Calculations with PBEsol, performed in Quantum ESPRESSO, provide the formation energy and band gap of the 10 crystals that contain tin tabulated below. Mean atomic masses are also listed. They follow from the formula of each crystal rather than from the calculations.

| crystal | formation energy (eV/atom) | mean atomic mass (u) | band gap (eV) |
|---|---|---|---|
| PdPt2Sn6 (P-3m1) | -0.463 | 134.3 | 0.00 |
| Ti4Pt4Sn3Pb (P-43m) | -0.762 | 127.9 | 0.78 |
| MgAgPdSn (F-43m) | -0.426 | 89.3 | 0.00 |
| K4SnTe4 (P-43m) | -0.724 | 87.3 | 0.77 |
| Hf2SnPbO6 (Amm2) | -2.623 | 77.9 | 1.68 |
| BaHf2SnO6 (P4/mmm) | -2.987 | 70.9 | 3.13 |
| Ge2SnC (P-4m2) | 0.684 | 69.0 | 0.00 |
| La2CdSnO6 (P2_1/c) | -2.477 | 60.5 | 1.27 |
| NaNbSnBiO6 (F-43m) | -1.621 | 54.0 | 0.00 |
| LiNi3AgSnO8 (R3m) | -1.026 | 38.4 | 0.00 |

Separating out the 5 crystals that contain oxygen gives a mean band gap of 1.22 eV for this subset and 0.31 eV for the others. The data suggest an inverse link between formation energy and band gap, in the sense that a smaller band gap is mostly found together with a higher formation energy. A counterexample is provided by K4SnTe4 and NaNbSnBiO6. The former has the higher formation energy, -0.724 eV/atom as opposed to -1.621 eV/atom, but the larger band gap, 0.77 eV as opposed to 0.00 eV.

Band gaps from PBEsol generally fall short of measured band gaps.